### Crystals that contain tellurium: mean nearest-neighbour distance, band gap and density

Listed here are 6 crystals that contain tellurium with their mean nearest-neighbour distance, band gap and density, as calculated with SCAN0 in VASP. I did not calculate the mean atomic mass: it follows from the formula alone.

| crystal | structure | mean nearest-neighbour distance (Å) | mean atomic mass (u) | band gap (eV) | density (g/cm³) |
|---|---|---|---|---|---|
| LiAgTe | half-Heusler | 2.7942 | 81 | 2.02 | 5.992 |
| Li2SnTe3 | Imm2 | 2.7194 | 86 | 1.96 | 4.444 |
| CaAl2Te4 | P-42m | 2.6857 | 86 | 2.80 | 3.928 |
| ZnAl2Te4 | P-42m | 2.6295 | 90 | 3.18 | 4.942 |
| Al2CdTe4 | P-42m | 2.6570 | 97 | 3.11 | 4.983 |
| Al2HgTe4 | P-42m | 2.6554 | 109 | 2.29 | 5.688 |

I see a general tendency for the band gap to be smaller in crystals whose mean nearest-neighbour distance is larger. Compare LiAgTe and Li2SnTe3. Although the mean nearest-neighbour distance of LiAgTe (2.7942 Å) is larger than that of Li2SnTe3 (2.7194 Å), the band gap of LiAgTe (2.02 eV) is larger than that of Li2SnTe3 (1.96 eV).